**Volume per atom and effective hole mass, crystals that contain oxygen**

Volume per atom and effective hole mass were calculated for 16 crystals that contain oxygen with revPBE+D3(BJ) in CP2K 2026.2 and are collected below. Mean atomic mass: taken from the formula, not computed.

\begin{tabular}{lrrr}
\hline
crystal & mean atomic mass (u) & volume per atom (Å³) & hole mass (mₑ) \\
\hline
Li2AlGaO4 (C2/m) & 21.8 & 8.340 & 1.16 \\
Al2O3 (C2/m) & 20.4 & 9.309 & 3.77 \\
Si2GeSnO8 (Pmmm) & 31.3 & 9.396 & 1.48 \\
MgSiO3 (C2/m) & 20.1 & 10.106 & 2.69 \\
Zn3N2O8 (P2\_1/c) & 27.1 & 10.111 & 1.99 \\
AlGaIn2O6 (R3) & 42.2 & 10.817 & 1.74 \\
Si2SnO6 (C2) & 30.1 & 13.425 & 2.81 \\
KAlGeO4 (P6\_3) & 29.0 & 15.449 & 2.32 \\
CaPbO2 (Pmma) & 69.8 & 16.144 & 0.25 \\
SrPbO2 (Pma2) & 81.7 & 17.909 & 0.27 \\
RbNaI2O8 (R-3m) & 40.9 & 18.136 & 3.18 \\
PbO (Pbcm) & 111.6 & 19.168 & 1.86 \\
RbNaO (P4/nmm) & 41.5 & 22.620 & 2.88 \\
Ca12BiSb3P2O3 (Fmm2) & 55.5 & 23.790 & 0.29 \\
Ca12Bi2Sb3PO3 (Fmm2) & 64.0 & 24.521 & 0.25 \\
RbAgO (P4/nmm) & 69.8 & 25.943 & 3.19 \\
\hline
\end{tabular}

RbAgO has the largest volume per atom in the table, 25.943 Å³. Li2AlGaO4 has the smallest, 8.340 Å³. Crystals with a larger volume per atom mostly have a higher mean atomic mass as well. Exception: RbNaO has the larger volume per atom (22.620 Å³ vs 16.144 Å³ for CaPbO2), but its mean atomic mass is lower (41.5 u vs 69.8 u). Mean volume per atom: 22.233 Å³ for the 3 crystals that contain rubidium, 14.499 Å³ for the others.